Films with (11-20) faces that contain sulfur: electron affinity, ionisation energy and minimum direct gap

Below are electron affinity, ionisation energy and minimum direct gap of 8 films with (11-20) faces that contain sulfur. All values were calculated with LAK in VASP. Structures had been relaxed with PBEsol before these calculations.

| crystal | crystal structure | film | electron affinity (eV) | ionisation energy (eV) | minimum direct gap (eV) |
|---|---|---|---|---|---|
| Pb2SeS(11-20) | R-3m | 4.2 Å | 2.96 | 4.926 | 2.1 |
| Mg2ZnCdS4(11-20) | R-3m | 3.7 Å | 3.48 | 6.676 | 3.3 |
| CdHgTeS(11-20) | – | 9 Å, S at the surface | 4.72 | 5.623 | 0.9 |
| ScCuS2(11-20) | P3m1 | 9.3 Å | 3.70 | 5.073 | 1.5 |
| GeS(11-20) | R3m | 22.6 Å | 3.81 | 4.526 | 0.8 |
| Cd2SeS(11-20) | P3m1 | 6.3 Å | 3.81 | 6.253 | 2.4 |
| Ge2SnS3(11-20) | P3m1 | 7.7 Å | 3.64 | 4.870 | 1.3 |
| Sn2SeS(11-20) | R-3m | 8.3 Å | 3.53 | 4.608 | 1.2 |

The minimum direct gap is largest for Mg2ZnCdS4(11-20), at 3.3 eV, and smallest for GeS(11-20), at 0.8 eV. Crystals with a higher ionisation energy mostly have a larger minimum direct gap as well.

An exception: CdHgTeS(11-20) has a higher ionisation energy than Pb2SeS(11-20) (5.623 eV against 4.926 eV), while its minimum direct gap is smaller (0.9 eV against 2.1 eV). The 3 crystals that contain cadmium have a mean minimum direct gap of 2.2 eV, the others one of 1.4 eV.